## Calculated maximum atomic spin moment and gap between filled and empty levels of point defects in crystals that contain sulfur

Using SIESTA, we computed the maximum atomic spin moment and gap between filled and empty levels of 7 point defects in crystals that contain sulfur at the vdW-DF-cx level. The results are listed in the table. The structures entering the calculations were taken from an earlier relaxation with PBE+D3(BJ).

| crystal | crystal structure | defect | max. spin moment of an atom (μB) | gap between filled and empty levels (eV) |
|---|---|---|---|---|
| NbS2Cl2 | C2/m | S-on-Cl antisite, cell of 30 atoms | 0.34 | 0.13 |
| SiS2 | P2_1/c | B-doped, cell of 36 atoms | 0.27 | 0.00 |
| SnS2 | CdI2 type | Sn vacancy, cell of 26 atoms | 0.44 | 0.25 |
| La4Te3S3 | R3m | Sb-doped, cell of 30 atoms | 0.58 | 0.03 |
| VSn4Se5S5 | Cm | 10% Cl | 1.68 | 0.04 |
| MoS2 | P6_3/mmc | Mo interstitial, cell of 25 atoms | 0.03 | 0.00 |
| WMo2S6 | Cm | Mo vacancy (site 1 of 2), cell of 26 atoms | 0.00 | 0.00 |

The maximum atomic spin moment and the gap between filled and empty levels are positively correlated: where the maximum atomic spin moment is larger, the gap between filled and empty levels is usually larger too. For Sb-doped La4Te3S3 and the S-on-Cl antisite in NbS2Cl2 the trend is reversed: Sb-doped La4Te3S3 has the larger maximum atomic spin moment of the two (0.58 μB against 0.34 μB), while its gap between filled and empty levels is smaller (0.03 eV against 0.13 eV).